Below are calculated values of the minimum direct gap and ionisation energy for 11 films with (110) faces. The method is SCAN, and the program is VASP. These calculations start from structures relaxed with r2SCAN.

```
crystal	crystal structure	film	minimum direct gap (eV)	ionisation energy (eV)
NbN(110)	I4_1md	7.1 Å	0.217	2.8
ZrCoBi(110)	half-Heusler	4.4 Å	0.506	4.0
ScInN2(110)	P4/mmm	9.1 Å	0.820	3.9
ZrSeS(110)	Imma	10.7 Å	0.880	6.0
GaAs(110)	zinc blende	10.0 Å	1.252	5.1
SrTe(110)	rock salt	11.9 Å	1.774	4.2
CdS(110)	zinc blende	8.2 Å	2.037	6.3
TlI(110)	CsCl type	14.9 Å	2.324	5.8
AgGaS2(110)	I-42d	4.1 Å	3.047	6.5
SiGeO4(110)	C222_1	15.0 Å	4.989	8.6
CsCl(110)	CsCl type	14.1 Å	5.145	5.7
```

The ionisation energy of SiGeO4(110) is 8.6 eV, the highest in the table. The ionisation energy of NbN(110) is 2.8 eV, the lowest. As a tendency, the ionisation energy is higher in crystals whose minimum direct gap is larger. This does not hold for every pair. The tendency fails for CsCl(110) and CdS(110). Of the two, CsCl(110) has the larger minimum direct gap, with 5.145 eV against 2.037 eV. But the ionisation energy of CsCl(110) is lower: 5.7 eV against 6.3 eV.